Each of the 16 point defects in crystals that contain oxygen in the table was calculated with HSE03 in the unnamed plane-wave code, and the table gives the resulting gap between filled and empty levels and maximum atomic spin moment. The crystal structures used here had been relaxed beforehand with PBEsol.

| crystal | crystal structure | defect | gap between filled and empty levels (eV) | max. spin moment of an atom (μB) |
|---|---|---|---|---|
| ZnO | wurtzite | 4.17% N | 0.000 | 0.4 |
| ScAl3O6 | Cm | Al vacancy (site 2 of 3), cell of 29 atoms | 0.574 | 0.8 |
| MgZnSi2O6 | R3 | 25% V | 2.690 | 0.8 |
| MgMn4O6 | P-1 | F interstitial, cell of 34 atoms | 1.823 | 4.0 |
| ScInCu2O4 | P-3m1 | In vacancy, −1% biaxial strain in the (0001) plane, cell of 31 atoms | 0.000 | 0.3 |
| AlGa2InO6 | Cm | Co-doped, cell of 30 atoms | 2.893 | 2.9 |
| BaSrTi2O6 | R3m | Ti vacancy (site 1 of 2), cell of 39 atoms | 0.000 | 0.4 |
| K2TaSbO6 | Fm-3m | N-doped, cell of 40 atoms | 0.000 | 0.6 |
| BaScIO2 | Cmcm | Se-doped, cell of 30 atoms | 0.990 | 0.7 |
| WMoO6 | P4/nmm | N-doped, cell of 32 atoms | 0.000 | 0.4 |
| SiGe3O8 | C2 | In-doped, cell of 48 atoms | 0.315 | 0.3 |
| TiO2 | Imma | 2.78% N, +3% biaxial strain in the (100) plane | 2.058 | 0.6 |
| Mg3Zn2O5 | R-3m | Mg vacancy (site 2 of 2), cell of 39 atoms | 0.000 | 0.3 |
| Si2SnO6 | C2 | V-doped, cell of 36 atoms | 2.623 | 0.7 |
| HfTi3O8 | C222 | Ti vacancy (site 1 of 2), cell of 35 atoms | 0.103 | 1.0 |
| AlGaCu2O4 | C2/m | Al vacancy, +2.4% biaxial strain in the (10-10) plane, cell of 31 atoms | 0.000 | 0.3 |

In most pairs of crystals, the one with the larger gap between filled and empty levels also has the larger maximum atomic spin moment. A departure from this pattern is seen for In-doped SiGe3O8 and N-doped K2TaSbO6. Their gaps between filled and empty levels are 0.315 eV and 0.000 eV, so In-doped SiGe3O8 has the larger gap between filled and empty levels, but the maximum atomic spin moments are 0.3 μB and 0.6 μB, so the maximum atomic spin moment of In-doped SiGe3O8 is smaller. Averaged over the 3 crystals that contain silicon, the gap between filled and empty levels is 1.876 eV, while the remaining crystals average 0.649 eV.